The table collects PBEsol results from GPAW for the surface energy and work function of 9 films that contain strontium.

| crystal | crystal structure | film | surface energy (J/m²) | work function (eV) |
|---|---|---|---|---|
| Sr2CuO3(001) | Immm | 12.5 Å | 0.6 | 2.17 |
| BaSrBi(100) | Imm2 | 7.7 Å | 0.5 | 2.53 |
| K5Sr2Bi3(100) | I4/mmm | 8.6 Å | 0.4 | 2.54 |
| Sr4As2O(100) | I4/mmm | 12.0 Å | 0.8 | 2.84 |
| SrAlGa(11-20) | P-6m2 | 4.4 Å | 0.9 | 3.11 |
| SrAl2Si2(10-11) | P-3m1 | 13.0 Å | 0.7 | 3.61 |
| SrGe2(11-20) | CdI2 type | 10.3 Å | 0.7 | 3.67 |
| SrZnCuGe2(100) | I-4m2 | 6.3 Å | 1.1 | 3.84 |
| SrCu2O3(100) | Pmmn | 3.9 Å | 1.0 | 4.54 |

The work function and the surface energy follow a common tendency, with a larger work function generally going with a higher surface energy. K5Sr2Bi3(100) departs from this trend: its work function is larger than that of Sr2CuO3(001) (2.54 eV against 2.17 eV), yet its surface energy is lower (0.4 J/m² against 0.6 J/m²).